The table lists the electron affinity, band gap and ionisation energy of 13 films that contain phosphorus, calculated with LDA in CP2K. The calculations start from structures that had already been relaxed with PBEsol.

| crystal | crystal structure | film | electron affinity (eV) | band gap (eV) | ionisation energy (eV) |
|---|---|---|---|---|---|
| KTiPBr(11-20) | R3m | 3.8 Å | 3.1 | 0.15 | 3.23 |
| Al5As4P(100) | I-4 | 17.8 Å | 4.4 | 0.42 | 4.87 |
| Ga2In2BiP3(010) | Cm | 10.2 Å | 4.2 | 0.63 | 4.88 |
| In3Sb2P(010) | Imm2 | 6.7 Å | 4.7 | 0.24 | 4.93 |
| Ga2InAsP2(010) | Imm2 | 18.0 Å | 4.6 | 0.52 | 5.11 |
| Ga4SbAsP2(010) | Cm | 8.0 Å | 4.2 | 0.90 | 5.12 |
| AlB3As2P2(010) | Cm | 8.5 Å | 4.9 | 0.42 | 5.29 |
| AlGa3As2P2(11-20) | R3m | 9.8 Å | 4.5 | 0.77 | 5.29 |
| GaIn2As2P(11-20) | P3m1 | 4.2 Å | 3.8 | 1.57 | 5.36 |
| AlIn2P2N(11-20) | P3m1 | 7.7 Å | 4.7 | 0.88 | 5.56 |
| AlInAsP(11-20) | R3m | 4.1 Å | 3.9 | 1.83 | 5.69 |
| AlGaPN(11-20) | P3m1 | 3.5 Å | 3.4 | 2.41 | 5.85 |
| GaPN2O(010) | Cm | 17.6 Å | 4.7 | 2.84 | 7.52 |

The electron affinity ranges from 3.1 eV for KTiPBr(11-20) to 4.9 eV for AlB3As2P2(010). No consistent trend connects the band gaps to the electron affinities in this set.